# Calculated defect formation energy and density of states near the Fermi level for point defects in crystals that contain germanium

Each of the 14 point defects in crystals that contain germanium in the table was calculated with PBE in Quantum ESPRESSO, and the columns give the defect formation energy and density of states near the Fermi level that came out.

```
crystal      crystal structure                                                                      defect  defect formation energy (eV)  DOS within 0.4 eV of the Fermi level (states/eV per atom)
CaGa2GeTe               P6_3mc                                            O interstitial, cell of 31 atoms                         -3.56                                                       0.10
GePb3C2                   P3m1                                                Ge vacancy, cell of 23 atoms                         -1.49                                                       0.28
GeSn                      R-3m                                            O interstitial, cell of 29 atoms                         -1.43                                                       0.07
Si2GeC                     R3m                            C-on-Ge antisite (site 1 of 2), cell of 32 atoms                         -1.24                                                       0.19
GePb2                    I-4m2                 Ge-on-Pb antisite (next to 2 Ge and 2 Pb), cell of 30 atoms                         -0.89                                                       0.30
GePb               zinc blende                                         Ge-on-Pb antisite, cell of 32 atoms                         -0.74                                                       0.22
SiGeSn2                    R3m                        Sn vacancy (next to 1 Si and 3 Sn), cell of 27 atoms                          0.39                                                       0.27
WSiGe                     I4mm  Ge-on-Si antisite, −1% biaxial strain in the (001) plane, cell of 27 atoms                          0.63                                                       0.22
ZnGeAsP                    R3m                                           Zn interstitial, cell of 29 atoms                          0.66                                                       0.25
W2SiGe                    Pmm2                         W vacancy (next to 2 Ge and 4 Si), cell of 31 atoms                          1.88                                                       0.47
CaRu2Ge2                I4/mmm                                         Ca-on-Ru antisite, cell of 25 atoms                          1.91                                                       0.58
WMoSi3Ge                  P4mm                                          W-on-Ge antisite, cell of 24 atoms                          2.77                                                       0.32
BaSrZn2Ge2               P-6m2                                                Ba vacancy, cell of 23 atoms                          2.82                                                       0.41
Pd3Pt3Si2Ge              P-62m                                                Si vacancy, cell of 26 atoms                          2.86                                                       0.36
```

Sorted from the highest defect formation energy to the lowest defect formation energy, the list starts with the Si vacancy in Pd3Pt3Si2Ge at 2.86 eV and ends with the O interstitial in CaGa2GeTe at -3.56 eV. Most crystals with a higher density of states near the Fermi level also show a higher defect formation energy, but this holds as a tendency rather than a rule. An example that breaks the trend is the Ge vacancy in GePb3C2, which has a higher density of states near the Fermi level than the Ge-on-Pb antisite in GePb (0.28 states/eV per atom and 0.22 states/eV per atom) but a defect formation energy that is lower (-1.49 eV and -0.74 eV). If we split the table into the 3 crystals that contain tungsten and the rest, the mean defect formation energy comes out at 1.76 eV and -0.06 eV respectively.

The defect energies are for neutral defects, with atoms exchanged with the pure elements.